The table below lists the substitution energy, change in volume per atom and distance to the site's neighbours of 8 molybdenum-doped crystals, all calculated with PET-OMAD-S in UPET 0.3.1.

| crystal | crystal structure | defect | substitution energy (eV) | change in volume (%) | mean distance to neighbours (Å) |
|---|---|---|---|---|---|
| HfTaV4 | F-43m | Mo-doped, cell of 24 atoms | 0.11 | -0.79 | 2.969 |
| WSi2 | I4/mmm | Mo-doped, −2.4% biaxial strain in the (001) plane, cell of 27 atoms | -0.50 | -0.01 | 2.591 |
| ZrTa4C5 | R-3m | Mo-doped, cell of 40 atoms | 2.48 | -1.00 | 2.260 |
| Zr3NbC2N2 | R-3m | Mo-doped, cell of 32 atoms | 1.46 | -0.50 | 2.245 |
| HfTiN2 | P3m1 | Mo-doped, cell of 48 atoms | 3.06 | -0.59 | 2.231 |
| Li2IrReO6 | R3 | Mo-doped, cell of 40 atoms | -1.20 | 0.31 | 1.915 |
| WTeO6 | R-3 | Mo-doped, +1% biaxial strain in the (0001) plane, cell of 32 atoms | 1.01 | -0.03 | 1.902 |
| WO3 | P4/nmm | Mo-doped, −1% biaxial strain in the (001) plane, cell of 32 atoms | 0.92 | 0.18 | 1.853 |

Across the table, the substitution energy ranges from -1.20 eV for Mo-doped Li2IrReO6 to 3.06 eV for Mo-doped HfTiN2. Crystals with a higher substitution energy tend to have a smaller change in volume per atom. An exception is Mo-doped Zr3NbC2N2: its substitution energy (1.46 eV) is higher than that of Mo-doped HfTaV4 (0.11 eV), yet its change in volume per atom, -0.50 %, is larger than that of Mo-doped HfTaV4 (-0.79 %). The defects are neutral, and their energies refer to atoms exchanged with the pure elements.